Table of densities of states near the Fermi level for crystals that contain titanium

The densities of states near the Fermi level shown here for 10 crystals that contain titanium come from rSCAN calculations run in GPAW. Before these calculations, all structures had been relaxed with r2SCAN. The mean atomic mass column comes straight from the chemical formula, not from the calculations.

| crystal | structure | mean atomic mass (u) | DOS within 0.2 eV of the Fermi level (states/eV per atom) |
|---|---|---|---|
| Ti3Hg | Pm-3n | 86.0 | 0.77 |
| TiTaSi2Ge2 | C2 | 71.7 | 0.28 |
| TiWSiC | R3m | 68.0 | 0.68 |
| HfTi3Si2Ge2 | Pmmm | 65.4 | 0.51 |
| ZrTiN2 | R-3m | 41.8 | 0.39 |
| TiReGe | P-62m | 102.2 | 0.22 |
| TiZnH6 | R-3m | 14.9 | 0.29 |
| TiC | P6_3/mmc | 29.9 | 0.11 |
| Ti3Sn | Cu3Au type | 65.6 | 1.24 |
| HfTi4N5 | I4/m | 44.0 | 0.44 |

For this set, the density of states near the Fermi level and the mean atomic mass look largely unrelated. At 1.24 states/eV per atom, the density of states near the Fermi level of Ti3Sn is the highest density of states near the Fermi level here. The lowest density of states near the Fermi level is that of TiC, at 0.11 states/eV per atom.